The mean nearest-neighbour distance and density of crystals of space group Cm

The following table gathers calculated mean nearest-neighbour distance and density for 15 crystals of space group Cm. The calculations were performed in SevenNet at the SevenNet-l3i5 level. Unlike the other columns, the mean atomic mass is fixed by the formula alone and was not calculated.

\begin{tabular}{lrrr}
\hline
crystal & mean nearest-neighbour distance (Å) & density (g/cm³) & mean atomic mass (u) \\
\hline
Si2GePb5 & 2.7829 & 6.91 & 146 \\
Ge2Bi2Te4S & 2.7425 & 6.08 & 123 \\
TaAgW3 & 2.7403 & 16.59 & 168 \\
AlGa2InSb4 & 2.7077 & 5.08 & 96 \\
Tl3AsSe2S & 2.6568 & 6.67 & 125 \\
ScZr3Hf4Si4Ge4 & 2.6465 & 8.20 & 90 \\
GaIn4AsP4 & 2.5179 & 4.67 & 73 \\
Al4In4Sb3AsP4 & 2.5033 & 4.30 & 71 \\
Li2Ga2Se3S & 2.3803 & 3.78 & 53 \\
Ba3SrSn2O8 & 2.2422 & 6.13 & 62 \\
Ta3CN2 & 2.2269 & 14.55 & 97 \\
Si4C & 2.0492 & 2.62 & 25 \\
GaInN2 & 2.0351 & 6.38 & 53 \\
Ta3NbN4O4 & 1.9616 & 7.56 & 63 \\
ScGa2InO6 & 1.9527 & 5.28 & 40 \\
\hline
\end{tabular}

At 2.7829 Å, the mean nearest-neighbour distance of Si2GePb5 is the largest in the table, whereas that of ScGa2InO6, at 1.9527 Å, is the smallest. The mean nearest-neighbour distance and the mean atomic mass broadly rise together: where the one is larger, the other is usually higher as well. The tendency does not hold for GaIn4AsP4 and Ta3CN2. Although the mean nearest-neighbour distance of GaIn4AsP4 is larger (2.5179 Å as against 2.2269 Å), its mean atomic mass of 73 u is lower than the 97 u of Ta3CN2.